Outward shift of the neighbours and maximum shift of a host atom across point defects in crystals that contain germanium

This table gives calculated outward shift of the neighbours and maximum shift of a host atom for 12 point defects in crystals that contain germanium. The calculations used PET-OMAD-S and were run in UPET.

```
crystal,crystal structure,defect,mean outward shift of neighbours (Å),max. shift of a host atom (Å)
SiGe2Pb,Cm,"Pb vacancy (site 2 of 2), cell of 31 atoms",-0.58,0.80
Ge3Sn,P-4m2,"Ge vacancy (next to 4 Ge), cell of 31 atoms",-0.48,0.52
GePb4C3,P-4m2,"C-on-Pb antisite (next to 2 C), cell of 32 atoms",-0.44,0.63
SiGeSn2,P3m1,"Sn vacancy (next to 1 Ge and 3 Si), cell of 31 atoms",-0.39,0.49
GeSe,–,"Se vacancy, sheet, cell of 35 atoms",-0.37,0.54
Si5Ge2C3,R3m,"C vacancy (site 3 of 3), cell of 29 atoms",-0.24,1.32
Si2GeSn,Cm,"Si-on-Sn antisite (site 2 of 3), cell of 36 atoms",-0.17,0.18
Ge2Sb4Te5Se3,–,"Te vacancy (site 1 of 5), sheet, cell of 27 atoms",-0.10,0.31
Si2GeC,P3m1,"Si-on-Ge antisite (site 1 of 3), cell of 36 atoms",-0.03,0.03
CaGaGe,P6_3/mmc,"Ca vacancy (next to 6 Ge), cell of 35 atoms",0.01,0.05
WMoSi2Ge2,P4mm,"Ge-on-Si antisite (next to 5 Ge, 4 Mo and 1 W), cell of 24 atoms",0.02,0.02
Pt4SiGe,C2/m,"Pt-on-Ge antisite, cell of 24 atoms",0.08,0.10
```

The largest outward shift of the neighbours belongs to the Pt-on-Ge antisite in Pt4SiGe (0.08 Å), the smallest outward shift of the neighbours to the Pb vacancy in SiGe2Pb (-0.58 Å). As a rule, a larger maximum shift of a host atom comes with a smaller outward shift of the neighbours here, with some exceptions. The C vacancy in Si5Ge2C3 and the Ge vacancy in Ge3Sn go against this. The C vacancy in Si5Ge2C3 has the larger maximum shift of a host atom (1.32 Å against 0.52 Å), yet its outward shift of the neighbours is larger (-0.24 Å against -0.48 Å).